**Crystals of two elements: band gaps**

In this example, 10 crystals of two elements are compared. Their band gaps were calculated with LDA+SOC, using the unnamed plane-wave code. The column of mean atomic mass was not produced by the calculations. It is simply worked out from the formula.

```
crystal               mean atomic mass (u)  band gap (eV)
CoSb3 (skutterudite)                 106.1           0.11
Ga2O3 (corundum)                      37.5           2.81
MgTe (wurtzite)                       76.0           2.08
TeO2 (P2_12_12_1)                     53.2           2.76
InAs (zinc blende)                    94.9           0.00
Rb2S (antifluorite)                   67.7           1.81
Li2Se (antifluorite)                  31.0           2.68
Li2Te (antifluorite)                  47.2           2.11
HgF2 (fluorite)                       79.5           0.27
LiI (rock salt)                       66.9           3.68
```

- As a rule, crystals with a larger band gap are seen to have a lower mean atomic mass, although there are exceptions.
- The trend does not hold everywhere. Compared with Li2Se, LiI has a larger band gap (3.68 eV against 2.68 eV), but its mean atomic mass is higher (66.9 u against 31.0 u).
- The band gap ranges from 0.00 eV for InAs to 3.68 eV for LiI.
- If only the 3 crystals that contain lithium are considered, a mean band gap of 2.82 eV is obtained, compared with 1.41 eV for the remaining crystals.